# Values of density of states near the Fermi level and lattice parameter a across crystals of the NiAs type that contain nitrogen

The table below holds the density of states near the Fermi level and lattice parameter a of 6 crystals of the NiAs type that contain nitrogen, obtained from RPBE calculations performed in VASP. The mean atomic mass requires no calculation, as the formula determines it.

```
crystal  mean atomic mass (u)  DOS within 0.2 eV of the Fermi level (states/eV per atom)   a (Å)
TiN                      30.9                                                      0.387  2.9616
HfN                      96.2                                                      0.266  3.1680
NbN                      53.5                                                      0.216  3.0137
CrN                      33.0                                                      0.775  2.7187
MoN                      55.0                                                      0.495  2.8735
TaN                      97.5                                                      0.270  2.9331
```

HfN has the largest lattice parameter a in the table at 3.1680 Å, while CrN has the smallest at 2.7187 Å. A larger lattice parameter a mostly goes with a lower density of states near the Fermi level. The trend does not hold for TiN and TaN. Although the lattice parameter a of TiN is larger (2.9616 Å versus 2.9331 Å), its density of states near the Fermi level, 0.387 states/eV per atom, is higher than that of TaN, 0.270 states/eV per atom.